We report here the formation energy, density and mean nearest-neighbour distance of 13 crystals that contain nitrogen, as calculated at the revPBE level in SIESTA. The column for mean atomic mass requires no calculation, since it is fixed by the formula of each crystal.

| crystal | structure | formation energy (eV/atom) | density (g/cm³) | mean nearest-neighbour distance (Å) | mean atomic mass (u) |
|---|---|---|---|---|---|
| Zr3Ti2N5 | Immm | −1.792 | 6.429 | 2.204 | 44 |
| ZrHfNbN3 | Imm2 | −1.542 | 9.502 | 2.248 | 67 |
| Sc3InN4 | R-3m | −1.405 | 5.232 | 2.282 | 38 |
| Ta2NbN3 | P-6 | −1.232 | 11.748 | 2.096 | 83 |
| TaNbN2 | Imm2 | −1.208 | 11.341 | 2.233 | 75 |
| Y2AlInN4 | Pmm2 | −1.008 | 5.952 | 2.275 | 47 |
| Sr2HfSnN4 | C2/m | −0.884 | 7.245 | 2.377 | 66 |
| ScInN2 | R-3m | −0.818 | 6.207 | 2.303 | 47 |
| ZrGeN2 | R-3m | −0.625 | 5.940 | 2.316 | 48 |
| GaInP2N4O2 | P1 | −0.571 | 4.210 | 1.705 | 33 |
| CrMoN2 | P-3m1 | −0.481 | 7.892 | 2.083 | 44 |
| Li2AlAuN2 | Pmn2_1 | −0.404 | 5.946 | 2.059 | 44 |
| AlGaIn4N6 | Cm | −0.236 | 6.002 | 2.069 | 53 |

Of the crystals considered, Ta2NbN3 has the highest density, at 11.748 g/cm³, whereas GaInP2N4O2, at 4.210 g/cm³, has the lowest. Broadly speaking, the density follows the mean atomic mass: where one is higher, the other is usually higher.

This tendency is not without exceptions. ZrGeN2 has a higher mean atomic mass than Zr3Ti2N5 (48 u against 44 u), yet its density is lower (5.940 g/cm³ against 6.429 g/cm³). Although its atoms are heavier, ZrGeN2 is the less dense of the two because they take up more room, 13.41 Å³ per atom against 11.35 Å³ for Zr3Ti2N5. Averaged over the 3 crystals that contain niobium, the density is 10.864 g/cm³. For the other crystals the mean is 6.106 g/cm³.